# Overview of density, density of states near the Fermi level and volume per atom for crystals that contain titanium

Below are 13 crystals that contain titanium with their density, density of states near the Fermi level and volume per atom, as calculated in the unnamed plane-wave code with HISS. The mean atomic mass column is taken from the formula rather than from the calculations.

```
crystal	structure	mean atomic mass (u)	density (g/cm³)	DOS within 0.2 eV of the Fermi level (states/eV per atom)	volume per atom (Å³)
Ti3Ga	Cu3Au type	53	5.518	0.645	16.0
Ti5Cu3	P4/mmm	54	5.957	0.465	15.0
Ti6Ta	I4/mmm	67	6.364	1.122	17.4
TiCu	P4/nmm	56	6.549	0.421	14.1
Ti2Mo2SiGe	P4mm	65	7.012	0.433	15.3
HfTi2C3	Immm	52	7.965	0.085	10.8
Ti3Cu2W	P4/mmm	76	8.377	0.824	15.0
TiMo2N	P4/nmm	63	8.444	0.363	12.5
Ti2TaC3	Immm	52	8.451	0.183	10.2
TiTaSi	P-62m	86	9.234	0.369	15.4
Ti3Ru2W	P4/mmm	88	9.971	0.427	14.7
Ti2W2SiGe	P4mm	94	10.032	0.461	15.6
Ti5Ir3	P4/mmm	102	11.349	0.203	14.9
```

On the whole, the volume per atom and the density of states near the Fermi level go up together: a larger volume per atom tends to come with a higher density of states near the Fermi level. Ti2W2SiGe and Ti3Cu2W do not follow this. The volume per atom of Ti2W2SiGe is larger (15.6 Å³ versus 15.0 Å³), but its density of states near the Fermi level of 0.461 states/eV per atom is lower than the 0.824 states/eV per atom of Ti3Cu2W. TiTaSi and Ti5Cu3 are a further case. With a volume per atom of 15.4 Å³ against 15.0 Å³, TiTaSi has the larger volume per atom, and still its density of states near the Fermi level is lower: 0.369 states/eV per atom for TiTaSi, 0.465 states/eV per atom for Ti5Cu3. Compare Ti3Cu2W and Ti5Ir3. Their volumes per atom are close, 15.0 Å³ and 14.9 Å³, while their densities of states near the Fermi level are clearly apart, 0.824 states/eV per atom and 0.203 states/eV per atom.